### Computed Drude plasma energy, elastic constant C13, maximum zone-centre phonon frequency without LO shift and longitudinal speed of sound of elemental crystals

The following 7 elemental crystals were calculated with PBE in VASP 6.6.1. The table gives their Drude plasma energy, elastic constant C13, maximum zone-centre phonon frequency without LO shift and longitudinal speed of sound.

```json
[
  {"crystal": "Ru", "structure": "hcp", "Drude plasma energy (eV)": 8.6, "C13 (GPa)": 167.6, "max. phonon at Γ, no LO shift (cm⁻¹)": 252.90, "longitudinal speed of sound (km/s)": 6.9},
  {"crystal": "Hf", "structure": "hcp", "Drude plasma energy (eV)": 4.2, "C13 (GPa)": 68.6, "max. phonon at Γ, no LO shift (cm⁻¹)": 96.22, "longitudinal speed of sound (km/s)": 3.7},
  {"crystal": "Ti", "structure": "P6/mmm", "Drude plasma energy (eV)": 3.0, "C13 (GPa)": 51.5, "max. phonon at Γ, no LO shift (cm⁻¹)": 218.07, "longitudinal speed of sound (km/s)": 6.5},
  {"crystal": "Bi", "structure": "R-3m", "Drude plasma energy (eV)": 2.2, "C13 (GPa)": 20.0, "max. phonon at Γ, no LO shift (cm⁻¹)": 101.05, "longitudinal speed of sound (km/s)": 2.2},
  {"crystal": "Os", "structure": "hcp", "Drude plasma energy (eV)": 8.4, "C13 (GPa)": 226.3, "max. phonon at Γ, no LO shift (cm⁻¹)": 211.26, "longitudinal speed of sound (km/s)": 5.8},
  {"crystal": "Tl", "structure": "hcp", "Drude plasma energy (eV)": 7.1, "C13 (GPa)": 21.0, "max. phonon at Γ, no LO shift (cm⁻¹)": 81.31, "longitudinal speed of sound (km/s)": 1.8},
  {"crystal": "Ir", "structure": "hcp", "Drude plasma energy (eV)": 9.1, "C13 (GPa)": 234.1, "max. phonon at Γ, no LO shift (cm⁻¹)": 194.60, "longitudinal speed of sound (km/s)": 5.0}
]
```

The largest and smallest values of elastic constant C13 are found for Ir (234.1 GPa) and Bi (20.0 GPa) respectively. The Drude plasma energy mostly increases along with the elastic constant C13, with some exceptions. Compare Hf and Tl: the elastic constant C13 is 68.6 GPa for Hf and 21.0 GPa for Tl, so Hf has the higher elastic constant C13. Its Drude plasma energy is nevertheless lower, at 4.2 eV against 7.1 eV.